## Computed effective hole mass and band gap for crystals that contain aluminium

We calculate effective hole mass and band gap for 16 crystals that contain aluminium with PBE+D3(BJ), running SIESTA, and list the results below. We take structures that were relaxed beforehand with PBEsol, not with the method of these calculations. Unlike the other columns, the mean atomic mass is read off the formula rather than computed.

| crystal | structure | hole mass (mₑ) | mean atomic mass (u) | band gap (eV) |
|---|---|---|---|---|
| Al2GaIn2As5 | R3m | 0.10 | 73 | 0.403 |
| Al2GaInSe6 | Pm | 0.75 | 71 | 0.888 |
| AlIn2AsP2 | I-4m2 | 0.18 | 66 | 1.062 |
| Al2In3P5 | Cm | 0.27 | 55 | 1.248 |
| Al8Sb4AsP3 | R3m | 0.23 | 54 | 0.446 |
| Al4GaIn5P10 | Pm | 0.27 | 53 | 1.299 |
| Al2GaIn2P5 | Cm | 0.27 | 51 | 1.232 |
| AlGa2AsP2 | I-4m2 | 0.22 | 51 | 1.501 |
| Al2Ga2InP5 | Pm | 0.29 | 46 | 1.368 |
| Al2GaInS6 | Pm | 0.96 | 43 | 1.483 |
| Al2CdS4 | spinel | 0.69 | 42 | 2.624 |
| GaAlP2 | Pmc2_1 | 0.35 | 40 | 1.428 |
| Al5As2P3 | Imm2 | 0.30 | 38 | 1.443 |
| AlB2AsP2 | I-4m2 | 0.29 | 31 | 0.614 |
| Al4SnO8 | C2/m | 4.50 | 27 | 3.477 |
| Al2O3 | C2/m | 3.81 | 20 | 4.584 |

We see a general tendency for a higher mean atomic mass to go with a smaller effective hole mass. Compare Al2GaInSe6 with Al2GaIn2P5: the mean atomic mass of Al2GaInSe6 is higher (71 u against 51 u), and still its effective hole mass is larger, at 0.75 mₑ against 0.27 mₑ.